The table lists the calculated formation energy, effective hole mass and mean nearest-neighbour distance of 8 crystals of four elements. All values were obtained with PBEsol in GPAW 26.7.0.

| crystal | structure | formation energy (eV/atom) | hole mass (mₑ) | mean nearest-neighbour distance (Å) |
|---|---|---|---|---|
| Zn2CdTe2Se | I-4m2 | −0.45 | 0.2 | 2.58 |
| Al3Ga2InAs6 | Pm | −0.34 | 0.2 | 2.47 |
| Zn4Te2SeS | P3m1 | −0.52 | 0.2 | 2.46 |
| AlCdSbS4 | I-4 | −0.52 | 0.7 | 2.36 |
| LuMgNO | P4/mmm | −2.22 | 0.2 | 2.23 |
| SrHfAl2O6 | I-42m | −3.07 | 1.0 | 1.98 |
| HfGeSn2O8 | Immm | −2.15 | 1.6 | 1.98 |
| MgHgHF3 | Cmcm | −1.84 | 2.0 | 1.84 |

The formation energy is highest for Al3Ga2InAs6 (−0.34 eV/atom) and lowest for SrHfAl2O6 (−3.07 eV/atom). In general, a higher formation energy is accompanied by a larger mean nearest-neighbour distance.

Counter to this tendency, the mean nearest-neighbour distance of MgHgHF3 (1.84 Å) is smaller than that of LuMgNO (2.23 Å), even though the formation energy of MgHgHF3 is higher (−1.84 eV/atom vs −2.22 eV/atom). A mean formation energy of −2.48 eV/atom is obtained for the 3 crystals that contain oxygen, compared with −0.73 eV/atom for the rest.